Calculated transverse speed of sound and shear modulus for crystals that contain silicon

Below are 8 crystals that contain silicon. For each, transverse speed of sound and shear modulus were computed with PET-OMat-S in UPET 0.3.1.

| crystal | transverse speed of sound (km/s) | shear modulus (GPa) |
|---|---|---|
| ZrHfTi2Si6Ge2 (C2) | 3.8 | 87 |
| FeNiSi4 (R-3m) | 3.0 | 44 |
| Zr2TiTaSi8 (C222) | 4.2 | 101 |
| Mn3Fe3Si2 (P-6m2) | 3.1 | 67 |
| MgCuAgSiSe4 (I-4) | 2.0 | 19 |
| Lu2Ru3Si5 (Ibam) | 3.1 | 81 |
| VPt2Si3 (Pmc2_1) | 2.8 | 79 |
| Ti2Si3C5 (R3m) | 5.0 | 86 |

The shear modulus ranges from 19 GPa for MgCuAgSiSe4 to 101 GPa for Zr2TiTaSi8. Crystals with a higher shear modulus tend to have a higher transverse speed of sound. Exceptions exist. Take ZrHfTi2Si6Ge2: its shear modulus, 87 GPa, is higher than that of Ti2Si3C5, 86 GPa. Yet its transverse speed of sound, 3.8 km/s, is lower than that of Ti2Si3C5, 5.0 km/s. Averaged over the 3 crystals that contain titanium, the shear modulus is 91 GPa. Over all other crystals it is 58 GPa.

A calculation like this says nothing about synthesis. Some of these crystals exist only on paper.